### Calculated elastic constant C33, elastic constant C11 and lattice parameter a of crystals of space group P312

The table covers 10 crystals of space group P312. Each row gives elastic constant C33, elastic constant C11 and lattice parameter a as calculated with PBEsol, using the unnamed code.

| crystal | C33 (GPa) | C11 (GPa) | a (Å) |
|---|---|---|---|
| KNaMnCl6 | 12.7 | 23.12 | 6.70 |
| KLiMnCl6 | 18.9 | 29.72 | 6.23 |
| SrMnTeO6 | 121.1 | 231.76 | 5.08 |
| NbAl10W | 261.8 | 228.92 | 4.92 |
| TaAl10W | 266.5 | 237.33 | 4.91 |
| Al10WMo | 290.6 | 249.74 | 4.88 |
| ZrMoN2 | 719.4 | 445.21 | 5.10 |
| HfMoN2 | 744.2 | 482.52 | 5.07 |
| TiMoN2 | 804.6 | 538.90 | 4.90 |
| VMoN2 | 853.5 | 578.91 | 4.81 |

The elastic constant C11 is highest for VMoN2, at 578.91 GPa, and lowest for KNaMnCl6, at 23.12 GPa. Crystals with a higher elastic constant C11 mostly have a higher elastic constant C33 as well, though not without exception. Compare SrMnTeO6 with NbAl10W. The elastic constant C11 is 231.76 GPa for SrMnTeO6 and 228.92 GPa for NbAl10W. The elastic constant C33 is 121.1 GPa and 261.8 GPa. So SrMnTeO6 has the higher elastic constant C11 and yet the lower elastic constant C33. Keep in mind that calculations like these say nothing about whether each crystal can be made. Some exist only on paper.